### Density and minimum direct gap computed for a set of crystals of two elements

The table below lists the density and minimum direct gap of 6 crystals of two elements, all calculated with PBE+D3 in SIESTA.

<table>
<tr><th>crystal</th><th>density (g/cm³)</th><th>minimum direct gap (eV)</th></tr>
<tr><td>K2S (antifluorite)</td><td>1.815</td><td>2.7</td></tr>
<tr><td>B6P (R-3m)</td><td>2.554</td><td>2.5</td></tr>
<tr><td>As2O5 (Fdd2)</td><td>3.595</td><td>1.8</td></tr>
<tr><td>GaP (wurtzite)</td><td>4.012</td><td>1.4</td></tr>
<tr><td>GaSe (P6_3mc)</td><td>4.787</td><td>0.7</td></tr>
<tr><td>CdI2 (P6_3mc)</td><td>5.600</td><td>2.4</td></tr>
</table>

On the whole, the density goes down as the minimum direct gap goes up. Expect some exceptions. Take CdI2 (minimum direct gap 2.4 eV, density 5.600 g/cm³) and GaP (minimum direct gap 1.4 eV, density 4.012 g/cm³). The first has the larger minimum direct gap, but its density is higher, which goes against the trend. The largest minimum direct gap belongs to K2S, with 2.7 eV, and the smallest minimum direct gap to GaSe, with 0.7 eV.